### Maximum gap near the Fermi level and maximum atomic spin moment for a set of point defects in crystals that contain magnesium

Here 16 point defects in crystals that contain magnesium are compared by their maximum gap near the Fermi level and maximum atomic spin moment, each value calculated with PBE+D3(BJ) as implemented in SIESTA 5.4.2. Structural relaxation was not part of these runs: it had been done before with PBEsol.

| crystal | crystal structure | defect | max. gap near the Fermi level (eV) | max. spin moment of an atom (μB) |
|---|---|---|---|---|
| MgGeN2 | P3m1 | Mg vacancy, cell of 35 atoms | 0.22 | 0.561 |
| Mg3ZnO4 | Cmmm | Au-doped, cell of 32 atoms | 0.78 | 0.481 |
| MgZnCd2O4 | Pm | Mg vacancy, cell of 31 atoms | 0.79 | 0.313 |
| MgZnGe2O6 | R3 | Au-doped, cell of 40 atoms | 1.13 | 0.488 |
| Mg3Zn5O8 | Pm | N-doped, cell of 32 atoms | 1.35 | 0.465 |
| MgCdS2 | R3m | As-doped, cell of 28 atoms | 1.48 | 0.488 |
| Mg3CdO4 | Pm-3m | Mg vacancy, cell of 31 atoms | 1.77 | 0.005 |
| MgZnO2 | P3m1 | Zn vacancy, cell of 35 atoms | 2.12 | 0.303 |
| Mg2GeSnO6 | R3 | Sn vacancy, cell of 39 atoms | 2.39 | 0.584 |
| Mg2NCl | R-3m | Mg vacancy, cell of 27 atoms | 2.49 | 0.450 |
| MgGa2O4 | spinel | Mg vacancy, cell of 27 atoms | 2.78 | 0.477 |
| MgAlGaO4 | Imma | Mg vacancy, cell of 27 atoms | 3.26 | 0.455 |
| Mg2ZnO3 | Immm | Zn vacancy, +1.5% biaxial strain in the (001) plane, cell of 29 atoms | 3.29 | 0.183 |
| Mg3B2O6 | Pnnm | 12.5% Hg | 3.51 | 0.462 |
| Mg4ZnO5 | C2/m | 25% Li | 4.03 | 0.325 |
| MgSiO3 | C2/m | Mg vacancy, cell of 29 atoms | 4.09 | 0.582 |

Comparing maximum atomic spin moment with maximum gap near the Fermi level row by row, no consistent pattern appears.